Crystals of three elements: effective hole mass and band gap

The effective hole mass and band gap listed here for 8 crystals of three elements are calculated values (PW91, PySCF 2.15.1). The calculations use structures relaxed previously with PBE. The mean atomic mass is taken from the formula, not computed.

```json
[
  {"crystal": "B4PN3", "structure": "P-43m", "hole mass (mₑ)": 0.430, "band gap (eV)": 1.77, "mean atomic mass (u)": 14.53},
  {"crystal": "B4P3N", "structure": "P-43m", "hole mass (mₑ)": 0.286, "band gap (eV)": 0.69, "mean atomic mass (u)": 18.77},
  {"crystal": "Si4SnC5", "structure": "P3m1", "hole mass (mₑ)": 0.604, "band gap (eV)": 1.05, "mean atomic mass (u)": 29.11},
  {"crystal": "Si3SnS8", "structure": "C2", "hole mass (mₑ)": 1.698, "band gap (eV)": 2.22, "mean atomic mass (u)": 38.29},
  {"crystal": "Al2SbAs", "structure": "Pmc2_1", "hole mass (mₑ)": 0.229, "band gap (eV)": 0.90, "mean atomic mass (u)": 62.66},
  {"crystal": "Sr3CaSe4", "structure": "Cmmm", "hole mass (mₑ)": 0.403, "band gap (eV)": 2.45, "mean atomic mass (u)": 77.35},
  {"crystal": "CaPbS2", "structure": "P4/mmm", "hole mass (mₑ)": 0.121, "band gap (eV)": 0.75, "mean atomic mass (u)": 77.85},
  {"crystal": "TlPbI3", "structure": "cubic perovskite", "hole mass (mₑ)": 0.120, "band gap (eV)": 1.29, "mean atomic mass (u)": 158.46}
]
```

In this table, a higher mean atomic mass usually comes with a smaller effective hole mass. Not every pair fits. Although the mean atomic mass of Si3SnS8 is higher than that of B4PN3 (38.29 u, 14.53 u), its effective hole mass, 1.698 mₑ, is larger than the 0.430 mₑ of B4PN3. The largest effective hole mass belongs to Si3SnS8, at 1.698 mₑ, and the smallest effective hole mass to TlPbI3, at 0.120 mₑ.